Worked example: minimum direct gaps of crystals that contain nitrogen

For this exercise we take 11 crystals that contain nitrogen and tabulate their minimum direct gaps, values that were calculated with HSE06@PBE using GPAW. We start from structures that had already been relaxed with PBE. Only the mean atomic mass does not stem from the calculations, since the formula already determines it.

```
crystal,mean atomic mass (u),minimum direct gap (eV)
H4NF (P6_3mc),6,8.23
AlBN2 (P-4m2),16,4.44
Al3InN4 (Pm),31,3.18
ZnGeN2 (P2_1/c),42,2.77
HfSi2N4 (Cc),42,3.32
InAlN2 (P-6m2),42,2.14
Si2GeSn3N8 (C2),43,2.26
YGa2N3 (P3m1),45,2.32
Hf3Si3N8 (R-3m),52,3.10
ZrSn2N4 (Pm),55,1.76
Hf2GeN4 (P2_1/m),69,2.65
```

- The mean atomic mass and the minimum direct gap tend to move in opposite directions: where the mean atomic mass is higher, the minimum direct gap is usually smaller.
- A case that runs against it is Hf3Si3N8, whose mean atomic mass of 52 u exceeds the 42 u of InAlN2, while its minimum direct gap of 3.10 eV is larger than the value for InAlN2, 2.14 eV.
- We find another departure from the pattern in Hf2GeN4 and Si2GeSn3N8. With 69 u, the mean atomic mass of Hf2GeN4 is higher than the 43 u of Si2GeSn3N8, and yet the minimum direct gap of Hf2GeN4, 2.65 eV, is larger than that of Si2GeSn3N8, 2.26 eV.
- The minimum direct gap ranges from 1.76 eV for ZrSn2N4 up to 8.23 eV for H4NF.